### Films that contain arsenic, with calculated minimum direct gap and electron affinity

The table below lists the minimum direct gap and electron affinity of 8 films that contain arsenic, all calculated with r2SCAN in VASP. The crystal structures used here had previously been relaxed with LDA.

```
crystal,crystal structure,film,minimum direct gap (eV),electron affinity (eV)
In5Sb3As2(110),–,"11 Å, As at the surface",0.8,4.1
B3SbAsP(11-20),P3m1,6.8 Å,0.8,4.7
In3SbAsP(100),Imm2,8.6 Å,1.0,3.8
AlInAsP(11-20),R3m,10.1 Å,1.6,4.3
AlGaSbAs(11-20),P3m1,8.3 Å,1.6,3.9
GaAlAs2(010),Cm,4.0 Å,2.2,3.7
AlGa4As3P2(11-20),R3m,3.9 Å,2.2,3.6
Al2AsP(11-20),P3m1,3.9 Å,2.6,3.7
```

In general, the electron affinity falls as the minimum direct gap rises, though not in every case. The trend does not hold for AlInAsP(11-20) and In3SbAsP(100). Although the minimum direct gap of AlInAsP(11-20) is larger (1.6 eV compared with 1.0 eV), its electron affinity of 4.3 eV is larger than the 3.8 eV of In3SbAsP(100). Of all entries, B3SbAsP(11-20) shows the largest electron affinity (4.7 eV). At the other end stands AlGa4As3P2(11-20), with 3.6 eV. A mean electron affinity of 3.7 eV is found for the 3 crystals that contain gallium, against 4.1 eV for all other entries.